Fermi velocities of crystals of space group P3m1

The table lists Fermi velocities for 8 crystals of space group P3m1, calculated at the PBEsol level with GPAW. All crystal structures had been relaxed with PBE+D3(BJ) prior to these calculations. Unlike the other columns, the mean atomic mass is fixed by the formula alone.

| crystal | mean Fermi velocity (×10⁵ m/s) | mean atomic mass (u) |
|---|---|---|
| PtTeSe | 5.47 | 133.9 |
| ZrTeSe | 4.43 | 99.3 |
| HfTeSe | 4.28 | 128.4 |
| PtSeS | 4.14 | 102.0 |
| TiSeS | 3.72 | 53.0 |
| NbSbI | 3.38 | 113.9 |
| NbPI | 2.96 | 83.6 |
| NbBiI | 2.62 | 142.9 |

No clear trend links the mean atomic mass to the Fermi velocity for these crystals. A mean Fermi velocity of 2.99 ×10⁵ m/s holds for the 3 crystals that contain niobium, compared with 4.41 ×10⁵ m/s for the others. The Fermi velocity is highest for PtTeSe, at 5.47 ×10⁵ m/s, and lowest for NbBiI, at 2.62 ×10⁵ m/s.